# Gallium-doped crystals: change in volume per atom and maximum gap near the Fermi level

We ran PBEsol in the unnamed plane-wave code on 8 gallium-doped crystals. What came out is the change in volume per atom and maximum gap near the Fermi level you see in the table.

```
crystal   crystal structure                                                                defect  change in volume (%)  max. gap near the Fermi level (eV)
CdTe               wurtzite                                            Ga-doped, cell of 36 atoms                 -0.01                                0.51
CaTiGeO5               C2/c                                            Ga-doped, cell of 32 atoms                  1.30                                2.77
HfSiC2                 P3m1                                            Ga-doped, cell of 72 atoms                  0.38                                1.03
Al2In5P7                R3m                                            Ga-doped, cell of 42 atoms                 -0.01                                0.98
InAgO2                 R-3m                                            Ga-doped, cell of 28 atoms                 -2.86                                0.28
MgPbO3                  R3c                                            Ga-doped, cell of 40 atoms                  0.25                                0.87
CdSiAs2               I-42d                                            Ga-doped, cell of 40 atoms                 -0.08                                0.45
SiGe                    R3m  Ga-doped, +0.5% biaxial strain in the (0001) plane, cell of 32 atoms                  0.13                                0.25
```

Which crystal has the largest maximum gap near the Fermi level? That's Ga-doped CaTiGeO5, at 2.77 eV. The smallest belongs to Ga-doped SiGe, at 0.25 eV. Now compare the maximum gap near the Fermi level with the change in volume per atom. A larger maximum gap near the Fermi level mostly comes with a larger change in volume per atom. But look at Ga-doped CdSiAs2 and Ga-doped SiGe. Ga-doped CdSiAs2 has the larger maximum gap near the Fermi level, 0.45 eV against 0.25 eV. Yet its change in volume per atom is smaller: -0.08 % against 0.13 %.